## Calculated minimum optical phonon frequency, effective hole mass and band gap of crystals that contain copper

Listed below are 13 crystals that contain copper together with their minimum optical phonon frequency, effective hole mass and band gap. All values were calculated with PBEsol using VASP.

```
crystal              min. optical phonon at Γ (cm⁻¹)  hole mass (mₑ)  band gap (eV)
CuSbSeO (R3m)                                     42            0.44           0.31
HfTlCu3Se4 (P-43m)                                54            0.75           1.62
CuTeCN (P6_3mc)                                   26            0.34           1.39
NaCu3O2 (R-3m)                                    67            0.78           1.28
Cu2B2SeS3 (C2)                                    86            0.44           1.47
Mg2AlCuTe4 (I-42m)                                52            0.43           1.43
YCuS2 (P-4m2)                                     47            1.46           1.22
ZnCu2SiSeS3 (Cm)                                  75            0.45           1.03
Al3CuAs2Se2 (P-4m2)                               59            0.35           0.93
AlCd2CuTe4 (I-42m)                                45            0.18           0.80
Cu3TeS3Cl (R3m)                                   55            0.84           0.75
GaCu2BiO4 (P-3m1)                                 30            1.82           0.62
LiCu3O2 (R-3m)                                    68            0.48           1.24
```

Between effective hole mass and band gap, no clear connection can be made out for these crystals. The mean effective hole mass is 0.32 mₑ for the 3 crystals that contain aluminium and 0.78 mₑ for all others. The largest effective hole mass in the table is found for GaCu2BiO4 (1.82 mₑ), the smallest for AlCd2CuTe4 (0.18 mₑ).